**A table of minimum direct gaps for crystals of space group P3m1**

Calculated minimum direct gaps are given for 19 crystals of space group P3m1, using PBE+D3(BJ) as implemented in Quantum ESPRESSO 7.5. Before the present calculations, each structure was relaxed with PBE. No calculation enters the mean atomic mass, which is fixed by the formula.

| crystal | mean atomic mass (u) | minimum direct gap (eV) |
|---|---|---|
| ZnCd3Te2Se2 | 102.0 | 0.238 |
| Zn4TeSe2S | 72.4 | 0.375 |
| Zn2TeSe | 84.3 | 0.441 |
| Ga3As2P | 65.0 | 0.503 |
| ZnCdSeS | 72.2 | 0.566 |
| Zn2Cd2SeS3 | 66.3 | 0.631 |
| Zn2CdSe3 | 80.0 | 0.694 |
| Zn2CdTe3 | 104.3 | 0.749 |
| Si3PbC4 | 42.4 | 0.982 |
| BeCdSeS | 58.1 | 1.008 |
| MgZn3O4 | 35.6 | 1.127 |
| Zn4Cd4SeS7 | 63.4 | 1.135 |
| MgZnTe2 | 86.2 | 1.225 |
| Zn2CdS3 | 56.6 | 1.398 |
| MgZnSe2 | 61.9 | 1.546 |
| Mg4TeSe2S | 51.9 | 1.576 |
| SiC | 20.0 | 2.871 |
| ZnBeS2 | 34.6 | 3.104 |
| Si5GeC6 | 23.8 | 3.123 |

We find the smallest minimum direct gap for ZnCd3Te2Se2, 0.238 eV, and the largest for Si5GeC6, 3.123 eV. A higher mean atomic mass mostly goes with a smaller minimum direct gap, though not in every case. This does not hold for MgZnTe2 and Ga3As2P: MgZnTe2 has the higher mean atomic mass (86.2 u against 65.0 u), but its minimum direct gap is larger (1.225 eV against 0.503 eV). The series Zn2CdS3 1.398 eV, Zn2CdSe3 0.694 eV, Zn2CdTe3 0.749 eV shows no steady rise or fall of minimum direct gap down the group. Crystals that contain carbon (3 in total) have a mean minimum direct gap of 2.325 eV, against 1.020 eV for the others.

These results do not establish that every crystal listed can be made, and some are known only from calculations.